Listed here are 14 films that contain zirconium with their surface energy, work function and density of states near the Fermi level. All values were calculated with PBEsol in Quantum ESPRESSO 7.5.

```
crystal         crystal structure    film  surface energy (J/m²)  work function (eV)  DOS within 0.2 eV of the Fermi level (states/eV per atom)
ZrNb3(010)                   Cmmm   4.8 Å                    2.0               4.492                                                       1.49
ZrRu(110)               CsCl type  11.4 Å                    2.3               4.250                                                       0.68
MgZrInRu(110)                P4mm  11.6 Å                    1.5               4.138                                                       0.71
MgZr3(111)             Cu3Au type   7.7 Å                    1.7               4.129                                                       1.64
Zr4CuAg(100)                 C2/m  22.7 Å                    2.3               3.871                                                       0.96
ZrHf4C5(100)                 C2/m  14.1 Å                    4.3               3.860                                                       0.39
Zr2Ag(001)                 I4/mmm  11.9 Å                    2.5               3.845                                                       1.36
Zr3HfN4(11-20)              P-6m2   6.3 Å                    2.8               3.821                                                       0.63
ZrAlNi(10-10)               P-62m  17.7 Å                    2.3               3.756                                                       0.62
ZrSiGe(001)                  C2/c   4.5 Å                    1.7               3.685                                                       0.68
ZrTi5N6(100)                 C2/m  19.2 Å                    1.8               3.049                                                       0.43
ZrGe(100)                    Pnma  14.0 Å                    2.3               2.807                                                       0.52
ZrN(001)                rock salt  13.7 Å                    1.6               2.360                                                       0.30
Zr2Ti3N5(001)                C2/m   4.9 Å                    2.2               2.351                                                       0.42
```

In general, a larger work function goes with a higher density of states near the Fermi level in this table, though not in every case. One case against the tendency: ZrHf4C5(100), with a larger work function than ZrSiGe(001) (3.860 eV against 3.685 eV), has a density of states near the Fermi level of 0.39 states/eV per atom, which is lower than the 0.68 states/eV per atom of ZrSiGe(001). An exception of the same kind is ZrRu(110) compared with Zr2Ag(001). Here ZrRu(110) has the larger work function (4.250 eV against 3.845 eV for Zr2Ag(001)), and its density of states near the Fermi level is nevertheless lower (0.68 states/eV per atom against 1.36 states/eV per atom). At 4.492 eV, the work function of ZrNb3(010) is the largest in the table, while Zr2Ti3N5(001) has the smallest, 2.351 eV. A mean work function of 2.895 eV holds for the 4 crystals that contain nitrogen, against 3.883 eV for all others.